Screening of point defects in crystals that contain tellurium by outward shift of the neighbours and defect formation energy

For this screening we calculated the outward shift of the neighbours and defect formation energy of 17 point defects in crystals that contain tellurium using SevenNet-0 as implemented in SevenNet, and the results are collected in the table.

| crystal | crystal structure | defect | mean outward shift of neighbours (Å) | defect formation energy (eV) |
|---|---|---|---|---|
| Ga2Te2S | Cc | Ga vacancy (next to 1 S and 3 Te), cell of 39 atoms | −0.406 | 1.3 |
| ZnCd5Te3Se3 | Cm | Se vacancy (site 2 of 3), cell of 35 atoms | −0.204 | 2.5 |
| Hg6Te3Se2S | P3m1 | Se vacancy (site 2 of 2), cell of 35 atoms | −0.187 | 0.9 |
| HfTiTe4 | – | Hf vacancy, sheet, cell of 35 atoms | −0.157 | 2.9 |
| Ge4SnTe3Se2 | Cm | Ge-on-Se antisite (site 2 of 2), cell of 30 atoms | −0.141 | 1.1 |
| GaGeTe | – | Ge-on-Te antisite, sheet, cell of 24 atoms | −0.107 | 1.5 |
| SnTe | rock salt | Sn-on-Te antisite, cell of 32 atoms | −0.068 | 1.5 |
| BiSbTe3 | – | Sb-on-Bi antisite, sheet, cell of 20 atoms | −0.050 | 0.3 |
| MgMnTe2 | P3m1 | Mn-on-Mg antisite (site 3 of 3), cell of 36 atoms | −0.046 | 1.6 |
| InBi2SbTe6 | – | Sb-on-Bi antisite (site 1 of 2), sheet, cell of 20 atoms | −0.046 | 0.3 |
| GeSb2Te4 | – | Sb-on-Te antisite (next to 3 Ge and 3 Sb), sheet, cell of 28 atoms | −0.022 | 0.4 |
| TaTeS | F-43m | Ta vacancy, cell of 23 atoms | 0.003 | 2.0 |
| PbTe | rock salt | Pb-on-Te antisite, cell of 32 atoms | 0.005 | 2.2 |
| Sn2Pb3Te4Se | R3m | Pb vacancy (site 2 of 3), cell of 29 atoms | 0.105 | 0.8 |
| Bi2Sb4Te9 | – | Te vacancy (site 8 of 9), sheet, cell of 29 atoms | 0.190 | 0.7 |
| Bi2Sb2Te2SeS3 | – | S-on-Sb antisite (3-fold site), sheet, cell of 20 atoms | 0.278 | 1.2 |
| NiTe2 | CdI2 type | Te-on-Ni antisite, cell of 27 atoms | 0.355 | 1.9 |

Splitting the table helps here: crystals that contain antimony (5 of them) average 0.6 eV in defect formation energy, the remaining ones 1.7 eV. We see no clear connection between the outward shift of the neighbours and the defect formation energy across these crystals.

Defect energies are for neutral defects, with atoms exchanged with the pure elements.